## Selected point defects in crystals that contain germanium and their calculated distance to the site's neighbours and change in volume per atom

The following table presents the distance to the site's neighbours and change in volume per atom of 11 point defects in crystals that contain germanium, as calculated with PBE+D3(BJ) using CP2K.

| crystal | crystal structure | defect | mean distance to neighbours (Å) | change in volume (%) |
|---|---|---|---|---|
| Si4Ge9Sn3 | P3m1 | 8.33% B | 2.232 | −2.073 |
| Ge5Sn3 | P3m1 | In-doped, cell of 32 atoms | 2.623 | −0.248 |
| SiGeSn | P3m1 | As-doped, cell of 24 atoms | 2.640 | 0.369 |
| Ge | diamond | In-doped, cell of 32 atoms | 2.589 | 1.410 |
| ZnGeAs2 | I-42d | 25% Cu | 2.370 | −1.498 |
| Ge3N4 | I-43d | O-doped, cell of 28 atoms | 1.953 | 2.086 |
| Sr2Al2GaGe | Pmm2 | Zn-doped, cell of 24 atoms | 2.480 | 0.051 |
| Si2Ge2Sn | R3m | 8.33% Ga | 2.453 | −0.247 |
| GeSn | zinc blende | 25% Al | 2.507 | −5.155 |
| Si3GeC2 | P3m1 | As-doped, cell of 24 atoms | 2.088 | −0.137 |
| ZnGeN2 | P3m1 | 25% Al | 1.905 | 0.265 |

Within this table, the change in volume per atom and the distance to the site's neighbours show no clear relation to each other.